**Band gap and volume per atom of crystals of space group P4/mmm, calculated values**

For this sheet I ran r2SCAN+D3(BJ) calculations in GPAW 26.7.0 on 11 crystals of space group P4/mmm. The table gives the resulting band gap and volume per atom. The mean atomic mass is not a result of my calculations. It follows directly from the formula.

| crystal | mean atomic mass (u) | band gap (eV) | volume per atom (Å³) |
|---|---|---|---|
| CsPbI2Br | 134.76 | 1.62 | 47.05 |
| CsSnI2Br | 117.06 | 0.36 | 44.75 |
| CsPbICl2 | 107.58 | 1.76 | 40.60 |
| Cs2CdCl2F2 | 69.59 | 4.09 | 28.35 |
| K2CdCl2F2 | 42.79 | 4.13 | 25.03 |
| K2CdH2Br2 | 50.35 | 0.82 | 24.83 |
| CuCl2 | 44.82 | 0.00 | 24.79 |
| NaAgBr2 | 72.67 | 1.57 | 24.42 |
| CuAgCl2 | 60.58 | 0.57 | 18.78 |
| KNaH2 | 16.03 | 3.01 | 17.98 |
| Na2HF | 16.50 | 4.33 | 12.54 |

Among these crystals, the volume per atom of CsPbI2Br is largest, at 47.05 Å³, while that of Na2HF is smallest, at 12.54 Å³. Crystals with a larger volume per atom mostly have a higher mean atomic mass as well. I note an exception in K2CdCl2F2 and NaAgBr2: K2CdCl2F2 has the larger volume per atom (25.03 Å³, against 24.42 Å³ for NaAgBr2), while its mean atomic mass of 42.79 u is lower than the 72.67 u of NaAgBr2. The mean volume per atom is 44.13 Å³ among the 3 crystals that contain iodine and 22.09 Å³ among the others.